# Calculated density, minimum direct gap, mean nearest-neighbour distance and formation energy of crystals of space group P3m1

For 15 crystals of space group P3m1, the density, minimum direct gap, mean nearest-neighbour distance and formation energy were calculated with rVV10, using VASP, and the results are collected in the following table. It should be kept in mind that such calculations cannot establish whether every crystal listed can be made. Some are known only on paper.

```
crystal	density (g/cm³)	minimum direct gap (eV)	mean nearest-neighbour distance (Å)	formation energy (eV/atom)
ZnS	3.98	1.8	2.36	-0.92
ZnPbS2	5.21	1.5	2.49	-0.62
Mo2TeS3	5.67	0.8	2.50	-0.71
W2TeS3	8.02	0.9	2.51	-0.60
WMoSe3S	7.33	0.8	2.53	-0.61
WMoTe3S	7.87	0.7	2.67	-0.22
MgPbSe2	4.92	1.4	2.69	-0.76
InGeSb3S7	4.47	0.5	2.71	-0.42
WMo3Te6Se2	7.61	0.9	2.71	-0.21
Mo4Te7Se	7.22	0.5	2.74	-0.21
W4Te7Se	9.05	0.6	2.74	-0.01
HgPbSe2	6.59	0.4	2.79	-0.19
Sc2GeSb2Te7	5.66	0.5	2.98	-0.55
GeBiSb3Te7	6.32	0.2	3.09	-0.14
GeBi2Sb2Te7	6.60	0.3	3.10	-0.16
```

Of the crystals listed, GeBi2Sb2Te7 has the largest mean nearest-neighbour distance (3.10 Å), while ZnS has the smallest mean nearest-neighbour distance (2.36 Å). On the whole, a larger mean nearest-neighbour distance is accompanied by a smaller minimum direct gap, though some exceptions occur. Exceptions do occur. For MgPbSe2, a mean nearest-neighbour distance of 2.69 Å is found together with a minimum direct gap of 1.4 eV, and for Mo2TeS3, a mean nearest-neighbour distance of 2.50 Å together with a minimum direct gap of 0.8 eV. Thus MgPbSe2 has the larger mean nearest-neighbour distance, but its minimum direct gap is larger. Although the mean nearest-neighbour distance is almost equal for MgPbSe2 (2.69 Å) and InGeSb3S7 (2.71 Å), a clear difference in minimum direct gap is found, 1.4 eV compared with 0.5 eV.